### Calculated outward shift of the neighbours and maximum shift of a host atom for nitrogen vacancies

Each row is one of 16 nitrogen vacancies, with its calculated outward shift of the neighbours and maximum shift of a host atom. The method was PET-OMat-S, and the program was UPET 0.3.1.

<table>
<tr><th>crystal</th><th>crystal structure</th><th>defect</th><th>mean outward shift of neighbours (Å)</th><th>max. shift of a host atom (Å)</th></tr>
<tr><td>In4PN3</td><td>P-43m</td><td>N vacancy, cell of 31 atoms</td><td>0.02</td><td>0.360</td></tr>
<tr><td>Al3AsPN</td><td>Imm2</td><td>N vacancy, cell of 29 atoms</td><td>0.18</td><td>0.313</td></tr>
<tr><td>TiTa2N3</td><td>I4/mmm</td><td>N vacancy (next to 5 Ta and 1 Ti), cell of 29 atoms</td><td>-0.13</td><td>0.257</td></tr>
<tr><td>Si2GeN4</td><td>Cc</td><td>N vacancy (site 3 of 4), cell of 27 atoms</td><td>-0.04</td><td>0.213</td></tr>
<tr><td>Ca4In2N</td><td>I4_1/amd</td><td>N vacancy, cell of 27 atoms</td><td>0.14</td><td>0.206</td></tr>
<tr><td>Al5GaN6</td><td>Cm</td><td>N vacancy (site 4 of 6), cell of 23 atoms</td><td>-0.04</td><td>0.122</td></tr>
<tr><td>GaAl3N4</td><td>P-43m</td><td>N vacancy, cell of 31 atoms</td><td>-0.01</td><td>0.116</td></tr>
<tr><td>ZrHfTiN3</td><td>P3m1</td><td>N vacancy (next to 3 Ti and 3 Zr), cell of 23 atoms</td><td>0.07</td><td>0.110</td></tr>
<tr><td>Sc4In3N7</td><td>R-3m</td><td>N vacancy (site 1 of 4), cell of 41 atoms</td><td>0.10</td><td>0.108</td></tr>
<tr><td>Hf2CN</td><td>P-3m1</td><td>N vacancy, cell of 35 atoms</td><td>0.06</td><td>0.106</td></tr>
<tr><td>HfTiCN</td><td>R3m</td><td>N vacancy (next to 3 Hf and 3 Ti), cell of 31 atoms</td><td>0.05</td><td>0.080</td></tr>
<tr><td>AlGa2N3</td><td>Imm2</td><td>N vacancy (next to 2 Al and 2 Ga), cell of 29 atoms</td><td>-0.02</td><td>0.071</td></tr>
<tr><td>ZrHf7CN7</td><td>Cm</td><td>N vacancy (site 5 of 7), cell of 31 atoms</td><td>0.03</td><td>0.059</td></tr>
<tr><td>ZnAl6SnN8</td><td>Pm</td><td>N vacancy (site 2 of 6), cell of 31 atoms</td><td>0.02</td><td>0.050</td></tr>
<tr><td>VMoN2</td><td>P6_3/mmc</td><td>N vacancy, cell of 31 atoms</td><td>0.02</td><td>0.042</td></tr>
<tr><td>ScInN2</td><td>R-3m</td><td>N vacancy (next to 6 In), cell of 31 atoms</td><td>-0.01</td><td>0.018</td></tr>
</table>

Outward shift of the neighbours and maximum shift of a host atom show no clear relation in this table. The N vacancy in In4PN3 has the largest maximum shift of a host atom in the table, 0.360 Å. The N vacancy in ScInN2 has the smallest maximum shift of a host atom, 0.018 Å.